## Table of electron affinity and band gap for films that contain oxygen

Here are 6 films that contain oxygen with their electron affinity and band gap. Every value comes from an rVV10 calculation run in VASP 6.6.1. For the geometry, an earlier relaxation with r2SCAN was used.

| crystal | crystal structure | film | electron affinity (eV) | band gap (eV) |
|---|---|---|---|---|
| ThGeO4(110) | I4_1/amd | 12.8 Å | 3.8 | 3.4 |
| Ba2SnPbO6(100) | I4/m | 11.8 Å | 5.8 | 0.2 |
| HfTiO4(010) | P2_12_12 | 5.1 Å | 4.0 | 2.8 |
| LiInO2(110) | I4_1/amd | 6.1 Å | 4.1 | 1.6 |
| In2O3(0001) | R-3c | 9.7 Å | 5.1 | 1.3 |
| SrSO3(010) | P2_1/m | 10.5 Å | 1.9 | 4.0 |

Sorting by electron affinity gives exactly the reverse of the order by band gap, without a single exception. No crystal in the table exceeds the electron affinity of Ba2SnPbO6(100), at 5.8 eV, and none falls below that of SrSO3(010), at 1.9 eV.